This table records the calculated outward shift of the neighbours and gap between filled and empty levels for 8 point defects in crystals that contain oxygen. All calculations were done with r2SCAN in VASP.

| crystal | crystal structure | defect | mean outward shift of neighbours (Å) | gap between filled and empty levels (eV) |
|---|---|---|---|---|
| Al2SiO5 | P-1 | O vacancy (site 9 of 10), cell of 31 atoms | -0.21 | 4.8 |
| HfGeO4 | P6_3mc | Ge-on-Hf antisite, cell of 36 atoms | -0.18 | 4.7 |
| HfO2 | P4_2/mnm | O vacancy, cell of 23 atoms | -0.02 | 1.5 |
| LaYP2O8 | I-4m2 | P vacancy (site 2 of 2), cell of 35 atoms | -0.16 | 1.2 |
| ZnSnO3 | R32 | Zn vacancy, cell of 39 atoms | 0.14 | 0.1 |
| MgO | rock salt | Mg vacancy, cell of 31 atoms | 0.10 | 0.0 |
| Mg3ZnS3O | Amm2 | Zn vacancy, cell of 31 atoms | -0.13 | 0.0 |
| MgZn4O5 | Cm | Zn vacancy (site 3 of 4), cell of 29 atoms | 0.21 | 0.0 |

- Splitting the table gave a mean gap between filled and empty levels of 0.0 eV for the 3 crystals that contain magnesium and of 2.5 eV for the rest.
- Crystals with a larger outward shift of the neighbours mostly had a smaller gap between filled and empty levels.
- The Zn vacancy in ZnSnO3 did not follow this tendency. Its outward shift of the neighbours was larger than that of the Zn vacancy in Mg3ZnS3O (0.14 Å against -0.13 Å), yet its gap between filled and empty levels was larger, at 0.1 eV against 0.0 eV.